### Comparison of mean nearest-neighbour distance and density across crystals of two elements

This table collects the mean nearest-neighbour distance and density of 13 crystals of two elements. The values come from PBEsol calculations carried out in GPAW. Mean atomic mass is determined by the formula and was not calculated.

```
crystal   structure  mean atomic mass (u)  mean nearest-neighbour distance (Å)  density (g/cm³)
LuTl3    Cu3Au type                 197.0                                3.274           13.180
YIr       CsCl type                 140.6                                2.929           12.067
InPb      CsCl type                 161.0                                3.301            9.657
Zn3Mo      P6_3/mmc                  73.0                                2.673            8.730
Nb4N3        I4/mmm                  59.1                                2.152            8.462
In3Ge         Fm-3m                 104.3                                3.132            7.322
SrPb           Cmcm                 147.4                                3.257            6.931
Nb5P6      P6_3/mcm                  59.1                                2.485            5.986
TaAl5          R-3c                  52.6                                2.741            5.448
AlSb      NiAs type                  74.4                                2.845            5.376
SiGe           Iba2                  50.4                                2.386            4.312
Mg2Ge         P-62m                  40.4                                2.756            3.378
Li5Zn2         R-3m                  23.6                                2.664            2.493
```

InPb shows the largest mean nearest-neighbour distance of the set, 3.301 Å, and Nb4N3 the smallest, 2.152 Å. A higher mean atomic mass generally goes with a larger mean nearest-neighbour distance. The trend does not hold for Nb4N3 against Mg2Ge. Although Nb4N3 has a higher mean atomic mass, 59.1 u compared with 40.4 u, its mean nearest-neighbour distance of 2.152 Å is smaller than the 2.756 Å of Mg2Ge.